Calculated densities of states near the Fermi level of crystals that contain silicon

For 10 crystals that contain silicon, we calculated the densities of states near the Fermi level with PBE, using VASP 6.6.1, and the results are collected in the table below. All structures had previously been relaxed with PBEsol, a different method from the one used for the properties. No calculation is needed for the mean atomic mass, which follows from the formula of each crystal.

| crystal | mean atomic mass (u) | DOS within 0.2 eV of the Fermi level (states/eV per atom) |
|---|---|---|
| Pd6Si2Ge (P-6) | 85.3 | 0.211 |
| Co2NiSi6 (I4/mmm) | 38.3 | 0.242 |
| W2SiC (P-6m2) | 101.9 | 0.324 |
| HfTiSiGe (Pm) | 81.8 | 0.336 |
| PdRuSi4 (R-3m) | 53.3 | 0.342 |
| TiTaSi4 (Amm2) | 56.9 | 0.427 |
| MgSiBi2 (P3m1) | 117.6 | 0.453 |
| ZrPtSi2 (Pmc2_1) | 85.6 | 0.502 |
| FeCoSi4 (R-3m) | 37.9 | 0.588 |
| YSi2 (P6/mmm) | 48.4 | 0.617 |

Sorting the crystals by mean atomic mass brings no visible order to their density of states near the Fermi level. Among these crystals, YSi2 has the highest density of states near the Fermi level at 0.617 states/eV per atom, while Pd6Si2Ge has the lowest at 0.211 states/eV per atom.